## Films that contain phosphorus: mean nearest-neighbour distance and band gap

This table covers 17 films that contain phosphorus. For each, it gives the mean nearest-neighbour distance and band gap. We calculated them with LDA in CP2K 2026.2.

| crystal | crystal structure | film | mean nearest-neighbour distance (Å) | band gap (eV) |
|---|---|---|---|---|
| GaAlP2(001) | Pmmn | 21.6 Å | 2.476 | 0.0 |
| GaInSbP(11-20) | P3m1 | 6.3 Å | 2.471 | 0.2 |
| Al2GaAs2P(010) | Imm2 | 17.8 Å | 2.374 | 1.0 |
| Ga3As2P(010) | Imm2 | 11.8 Å | 2.365 | 0.9 |
| AlGaSbP(11-20) | R3m | 4.1 Å | 2.361 | 1.7 |
| Al3AsP2(100) | Pmn2_1 | 5.9 Å | 2.342 | 0.3 |
| AlP(10-10) | wurtzite | 16.7 Å | 2.321 | 1.7 |
| LaNi2P2(100) | I4/mmm | 4.0 Å | 2.308 | 0.0 |
| Mn3AsP2(100) | – | 8 Å, As at the surface | 2.284 | 0.0 |
| GaInP2(11-20) | R3m | 4.0 Å | 2.282 | 0.6 |
| CaCo2P2(100) | I4/mmm | 3.8 Å | 2.250 | 0.0 |
| MnP(001) | Pnma | 5.8 Å | 2.233 | 0.0 |
| Ni2AsP(11-20) | P-6m2 | 7.0 Å | 2.231 | 0.0 |
| Mn3BP2(100) | – | 8 Å, B at the surface | 2.134 | 0.0 |
| AlGaPN(11-20) | R3m | 3.5 Å | 1.924 | 2.6 |
| B6P(10-11) | R-3m | 9.5 Å | 1.738 | 0.0 |
| YPO4(110) | I4_1/amd | 4.9 Å | 1.657 | 4.4 |

In this table, the mean nearest-neighbour distance of GaAlP2(001) is the largest, at 2.476 Å. That of YPO4(110) is the smallest, at 1.657 Å. Knowing the band gap of a crystal here says little about its mean nearest-neighbour distance.